For 11 crystals that contain chlorine, the band gaps come from calculations with PBE in FLEUR MaX-R8.1. The table collects them. The structures used here were relaxed with PBEsol before these calculations were made. The mean atomic mass column is not computed. It is fixed by the chemical formula.

| crystal | structure | mean atomic mass (u) | band gap (eV) |
|---|---|---|---|
| KTiPCl | R3m | 38 | 0.0 |
| BaMgAsCl | P4/nmm | 68 | 0.0 |
| Hf4Si4P2ICl | I4mm | 88 | 0.0 |
| FeAsCl | Pmn2_1 | 55 | 0.4 |
| K2CuSbCl6 | Fm-3m | 48 | 0.6 |
| AgBiSCl2 | Cmcm | 84 | 1.1 |
| Ba2PCl | R-3m | 85 | 1.1 |
| ZnSnPbCl6 | P312 | 67 | 1.6 |
| Sr2NCl | R-3m | 56 | 1.9 |
| SrCl2 | I4_1/amd | 53 | 5.6 |
| SrClF | P4/nmm | 47 | 5.9 |

Of the crystals in the table, 3 contain strontium. They average 4.5 eV in band gap. The remaining crystals average 0.6 eV. No clear link between the mean atomic mass and the band gap appears in these results.